## Computed change in volume per atom, distance to the site's neighbours and density of states near the Fermi level for point defects in crystals that contain tungsten

The table below lists the change in volume per atom, distance to the site's neighbours and density of states near the Fermi level of 10 point defects in crystals that contain tungsten, all calculated with r2SCAN in the unnamed code.

| crystal | crystal structure | defect | change in volume (%) | mean distance to neighbours (Å) | DOS within 0.4 eV of the Fermi level (states/eV per atom) |
|---|---|---|---|---|---|
| WN | WC type | 5.56% La | 8.0 | 2.47 | 0.247 |
| ReW6 | C2/m | 8.33% V | -1.2 | 2.71 | 0.559 |
| WSiC2 | P3m1 | Ga-doped, cell of 48 atoms | 0.9 | 2.03 | 0.319 |
| WMo3N4 | Cm | Zr-doped, cell of 32 atoms | 1.2 | 2.24 | 0.381 |
| WC | Immm | Ge-doped, −1.5% biaxial strain in the (110) plane, cell of 32 atoms | 3.6 | 2.45 | 0.453 |
| Ir3W | P6_3/mmc | Ru-doped, cell of 24 atoms | -0.2 | 2.72 | 0.506 |
| IrWO4 | I4_1md | 12.5% Sb | 1.5 | 2.17 | 0.439 |
| HfWO5 | Pm | 5% N | 1.4 | 2.07 | 0.120 |
| W2C | P-31m | Mo-doped, cell of 27 atoms | 0.0 | 2.12 | 0.532 |
| W3Mo | Cmmm | 25% Cr | -1.5 | 2.71 | 0.463 |

The table showed a tendency for the change in volume per atom to be smaller in crystals whose density of states near the Fermi level was higher. One case ran the other way: Ge-doped WC, with the higher density of states near the Fermi level (0.453 states/eV per atom against 0.319 states/eV per atom for Ga-doped WSiC2), had a change in volume per atom of 3.6 %, larger than the 0.9 % of Ga-doped WSiC2.

The comparison of Mo-doped W2C with W3Mo with 25% Cr likewise gave an exception. With 0.532 states/eV per atom, Mo-doped W2C had the higher density of states near the Fermi level (0.463 states/eV per atom for W3Mo with 25% Cr), but its change in volume per atom (0.0 %) was larger than that of W3Mo with 25% Cr (-1.5 %). The change in volume per atom was largest for WN with 5.56% La (8.0 %) and smallest for W3Mo with 25% Cr (-1.5 %).